The following table holds calculated values of the density, volume per atom and minimum direct gap for 8 crystals that contain boron. The calculations were done with RPBE in GPAW.

| crystal | density (g/cm³) | volume per atom (Å³) | minimum direct gap (eV) |
|---|---|---|---|
| ScBO3 (R-3c) | 3.271 | 10.5 | 4.13 |
| K2ZrAlBO6 (R3m) | 2.968 | 15.4 | 3.40 |
| B2SbAs (P-4m2) | 5.537 | 16.4 | 0.96 |
| ZrAlAg2BO6 (R3m) | 4.662 | 14.3 | 1.00 |
| BP (wurtzite) | 2.894 | 12.0 | 2.73 |
| AlBP2 (P3m1) | 2.510 | 16.5 | 1.17 |
| AlB3N4 (P-43m) | 3.324 | 7.2 | 3.63 |
| InB2N3 (Cm) | 4.367 | 11.3 | 2.49 |

The largest minimum direct gap in the table is found for ScBO3 (4.13 eV), and the smallest for B2SbAs (0.96 eV). Where the volume per atom is larger, the minimum direct gap is mostly smaller. Against this tendency, K2ZrAlBO6 has a larger volume per atom than InB2N3 (15.4 Å³ against 11.3 Å³) and still a larger minimum direct gap (3.40 eV against 2.49 eV). RPBE usually gives volumes slightly larger than measured, and so densities that are slightly too low.